For 13 films that contain copper, the density of states near the Fermi level, work function and mean nearest-neighbour distance were calculated with LDA using CP2K 2026.2, and the results are collected in the following table.

```
crystal,crystal structure,film,DOS within 0.2 eV of the Fermi level (states/eV per atom),work function (eV),mean nearest-neighbour distance (Å)
CuAg2Sn(100),Pmn2_1,6.9 Å,0.333,4.85,2.756
Al4Cu(110),Immm,9.0 Å,0.384,4.07,2.643
NiCuSb2(11-20),P-3m1,14.2 Å,0.438,4.79,2.509
Cu3SO2(101),–,"8 Å, S at the surface",0.522,5.44,1.934
Cu3SeO2(101),–,"8 Å, Se at the surface",0.535,5.03,1.958
Ni3CuSiSn(001),–,"13 Å, Si at the surface",0.537,4.56,2.367
CuS2(001),Pa-3,8.6 Å,0.574,5.23,2.133
LaAl3Cu(100),–,"8 Å, Cu at the surface",0.632,4.10,2.580
CuO(101),–,"8 Å, O at the surface",0.655,5.79,1.852
La2Al6CoCu(100),–,"8 Å, Co at the surface",0.668,4.01,2.527
La2Al6NiCu(100),–,"8 Å, Ni at the surface",0.676,3.97,2.537
ZrCuSiAs(100),P4/nmm,3.6 Å,0.693,4.95,2.435
TiCu(001),P4/nmm,11.7 Å,1.073,3.97,2.532
```

Averaged over the 3 crystals that contain oxygen, the work function is 5.42 eV, compared with 4.45 eV for the others. Sorting the crystals by mean nearest-neighbour distance reveals a general tendency for the work function to be smaller where the mean nearest-neighbour distance is larger. The trend does not hold for every pair. For CuAg2Sn(100) the mean nearest-neighbour distance is 2.756 Å, larger than the 2.527 Å of La2Al6CoCu(100), but the work function of CuAg2Sn(100) is 4.85 eV, which is larger than the 4.01 eV found for La2Al6CoCu(100).